For 8 crystals with the rock-salt structure, the table gives the formation energy and lattice parameter a. These are calculated values, obtained with TPSS in VASP.

| crystal | formation energy (eV/atom) | a (Å) |
|---|---|---|
| GeSe | -0.264 | 5.5877 |
| SnS | -0.469 | 5.8175 |
| TaN | -0.891 | 4.4158 |
| NbN | -0.913 | 4.4186 |
| VN | -1.034 | 4.1112 |
| ErAs | -1.580 | 5.7749 |
| ScN | -2.026 | 4.5125 |
| SrO | -2.789 | 5.1816 |

The formation energy and the lattice parameter a do not show any clear connection across these crystals. Along VN -1.034 eV/atom, NbN -0.913 eV/atom, TaN -0.891 eV/atom, where one element moves down its group and the rest stays the same, the formation energy goes up at every step.